Below are the density of states near the Fermi level and work function of 10 films with (10-10) faces. They were calculated with LDA. The program was VASP 6.6.1. The crystal structures had been relaxed beforehand with a different method, PBEsol.

| crystal | crystal structure | film | DOS within 0.2 eV of the Fermi level (states/eV per atom) | work function (eV) |
|---|---|---|---|---|
| La(10-10) | hcp | 12.7 Å | 1.886 | 3.22 |
| CoPd(10-10) | – | 9 Å, Co at the surface | 1.679 | 5.25 |
| Pd(10-10) | – | 9 Å, Pd at the surface | 1.673 | 5.59 |
| TiCrSb2(10-10) | – | 14 Å, Sb at the surface | 0.642 | 4.92 |
| Ni3Te2Se(10-10) | – | 10 Å, Se at the surface | 0.614 | 5.30 |
| MnPdGe(10-10) | – | 10 Å, Pd at the surface | 0.527 | 4.83 |
| Pt2SnPb(10-10) | – | 7 Å, Pb at the surface | 0.458 | 4.21 |
| HfTiN2(10-10) | P-3m1 | 10.5 Å | 0.432 | 4.31 |
| PtTe2(10-10) | CdI2 type | 14.0 Å | 0.398 | 5.05 |
| Co2NiSi6(10-10) | P-3m1 | 9.8 Å | 0.381 | 5.19 |

- The highest density of states near the Fermi level belongs to La(10-10). The lowest density of states near the Fermi level belongs to Co2NiSi6(10-10).
- In this table, the density of states near the Fermi level and the work function show no clear relation.
- The 3 crystals that contain palladium have a mean density of states near the Fermi level of 1.293 states/eV per atom. The remaining crystals have a mean of 0.687 states/eV per atom.